# Crystals of space group Amm2 that contain oxygen: volume per atom, band gap and maximum atomic spin moment

Listed below are 9 crystals of space group Amm2 that contain oxygen with their volume per atom, band gap and maximum atomic spin moment. The values were calculated in the unnamed code at the PBEsol level.

<table>
<tr><th>crystal</th><th>volume per atom (Å³)</th><th>band gap (eV)</th><th>max. spin moment of an atom (μB)</th></tr>
<tr><td>NbMoO5</td><td>13.370</td><td>0.0</td><td>0.3</td></tr>
<tr><td>VWO5</td><td>12.366</td><td>0.0</td><td>0.5</td></tr>
<tr><td>Zn7CuO8</td><td>11.703</td><td>0.0</td><td>0.5</td></tr>
<tr><td>TiFeNiO5</td><td>10.252</td><td>0.0</td><td>1.1</td></tr>
<tr><td>KZr2FeO6</td><td>13.957</td><td>0.6</td><td>3.5</td></tr>
<tr><td>KHf2FeO6</td><td>13.693</td><td>0.5</td><td>3.5</td></tr>
<tr><td>NaZr2FeO6</td><td>13.852</td><td>0.5</td><td>3.5</td></tr>
<tr><td>GdY3Cu2O8</td><td>12.173</td><td>0.0</td><td>6.8</td></tr>
<tr><td>Gd3YCu2O8</td><td>12.389</td><td>0.0</td><td>6.8</td></tr>
</table>

In most cases, a larger volume per atom went with a larger band gap.